Below are density of states near the Fermi level and mean nearest-neighbour distance for 15 films that contain silicon, as obtained from calculations with PBE in GPAW.

| crystal | crystal structure | film | DOS within 0.2 eV of the Fermi level (states/eV per atom) | mean nearest-neighbour distance (Å) |
|---|---|---|---|---|
| Co3Cu2Si4(111) | – | 9 Å, Cu at the surface | 0.36 | 2.283 |
| TiCoSi(001) | Pnma | 6.9 Å | 1.17 | 2.366 |
| PtSi(100) | Pnma | 11.3 Å | 0.29 | 2.413 |
| PdSi(001) | Pnma | 12.4 Å | 0.48 | 2.448 |
| SiGe2Pb(010) | Pmn2_1 | 8.5 Å | 0.29 | 2.487 |
| WMo3Si8(010) | Immm | 3.9 Å | 1.16 | 2.504 |
| VWSi4(100) | C2/m | 7.9 Å | 0.77 | 2.516 |
| VReSi4(100) | C2/m | 3.9 Å | 1.39 | 2.516 |
| ZrHfTi2Si4(010) | – | 10 Å, Zr at the surface | 0.64 | 2.522 |
| NbReSi4(100) | C2/m | 7.9 Å | 0.57 | 2.549 |
| ZrSi(010) | Pnma | 7.6 Å | 0.48 | 2.558 |
| Ti2GaSi(010) | Pmc2_1 | 10.2 Å | 1.09 | 2.558 |
| WMoSi4(100) | C2/m | 11.8 Å | 0.43 | 2.569 |
| LaMnSi2(001) | Cmcm | 4.0 Å | 0.64 | 2.572 |
| HfTiSi2Ge2(100) | C2 | 6.6 Å | 0.60 | 2.627 |

Mean nearest-neighbour distance and density of states near the Fermi level show no consistent connection in these data. Ti2GaSi(010) and WMoSi4(100) are nearly matched in mean nearest-neighbour distance, at 2.558 Å and 2.569 Å. Their density of states near the Fermi level values, 1.09 states/eV per atom and 0.43 states/eV per atom, are not.